For 6 crystals that contain gallium, the formation energy, density and volume per atom were computed with PBE, using VASP 6.6.1. The results are given in the table. The mean atomic mass in the table is not a result of the calculations. It follows directly from the formula.

<table>
<tr><th>crystal</th><th>structure</th><th>mean atomic mass (u)</th><th>formation energy (eV/atom)</th><th>density (g/cm³)</th><th>volume per atom (Å³)</th></tr>
<tr><td>Ga2FeTe4</td><td>P-42m</td><td>100.81</td><td>-0.1868</td><td>5.386</td><td>31.08</td></tr>
<tr><td>AlGa2InP4</td><td>Aem2</td><td>50.64</td><td>-0.4163</td><td>3.804</td><td>22.11</td></tr>
<tr><td>Ga3P2N</td><td>P3m1</td><td>47.52</td><td>-0.2227</td><td>4.441</td><td>17.77</td></tr>
<tr><td>AlGaAsN</td><td>I-4m2</td><td>46.41</td><td>-0.3280</td><td>4.645</td><td>16.59</td></tr>
<tr><td>Al2Ga5InN8</td><td>Cm</td><td>39.34</td><td>-0.5995</td><td>5.459</td><td>11.97</td></tr>
<tr><td>Sc2AlGaN4</td><td>R3m</td><td>30.33</td><td>-1.2004</td><td>4.873</td><td>10.34</td></tr>
</table>

Every crystal keeps its place whether the table is sorted by mean atomic mass or by volume per atom. Ga2FeTe4 has the largest volume per atom in the table (31.08 Å³), and Sc2AlGaN4 the smallest (10.34 Å³).

PBE usually gives volumes slightly larger than measured, and so densities slightly too low.